## Point defects in crystals that contain silicon: substitution energy, distance to the site's neighbours, change in volume per atom and maximum gap near the Fermi level

The table below gives calculated values of the substitution energy, distance to the site's neighbours, change in volume per atom and maximum gap near the Fermi level for 11 point defects in crystals that contain silicon. All calculations used PBEsol as implemented in the unnamed code.

| crystal | crystal structure | defect | substitution energy (eV) | mean distance to neighbours (Å) | change in volume (%) | max. gap near the Fermi level (eV) |
|---|---|---|---|---|---|---|
| HfSiC2 | Cmc2_1 | Ga-doped, +1.5% biaxial strain in the (10-10) plane, cell of 32 atoms | 1.653 | 2.095 | 0.5 | 0.956 |
| Al2SiGeO7 | Cm | Sb-doped, cell of 44 atoms | 6.922 | 1.948 | 1.5 | 1.609 |
| ZnSi2SnO7 | C2 | Ge-doped, cell of 33 atoms | 3.456 | 1.762 | 1.4 | 2.910 |
| ZnGa2SiAs4 | I-42m | Ge-doped, cell of 40 atoms | 1.346 | 2.493 | 0.9 | 0.569 |
| BaCuSi2P3 | P2_1/m | Sr-doped, cell of 42 atoms | 0.351 | 3.285 | -0.9 | 0.253 |
| Si3Ge | P2/m | P-doped, cell of 32 atoms | 0.190 | 2.361 | -0.7 | 0.342 |
| SiGeN2O | P2_1 | Ga-doped, cell of 30 atoms | 4.273 | 1.873 | 2.5 | 3.468 |
| K6Si2O7 | P2_1/c | Cl-doped, cell of 30 atoms | 3.663 | 2.354 | 7.7 | 3.136 |
| SiGe3O8 | C2 | Al-doped, cell of 24 atoms | -0.758 | 1.752 | 2.7 | 3.892 |
| In2Si2O7 | C2/m | Sb-doped, cell of 55 atoms | 1.426 | 2.273 | 0.7 | 1.948 |
| Mg2SiO4 | P-3m1 | Cl-doped, cell of 42 atoms | 5.364 | 2.345 | 3.5 | 3.248 |

There is a clear tendency for the maximum gap near the Fermi level to be larger in crystals whose change in volume per atom is larger. For Cl-doped K6Si2O7 and Ga-doped SiGeN2O, the trend does not hold: the change in volume per atom is 7.7 % for Cl-doped K6Si2O7 and 2.5 % for Ga-doped SiGeN2O, whereas the maximum gap near the Fermi level is 3.136 eV and 3.468 eV, respectively, so the maximum gap near the Fermi level of Cl-doped K6Si2O7 is smaller. Among the crystals listed, the largest change in volume per atom is found for Cl-doped K6Si2O7, at 7.7 %, while Sr-doped BaCuSi2P3 has the smallest, at -0.9 %. The defects are neutral, and their energies refer to atoms exchanged with the pure elements.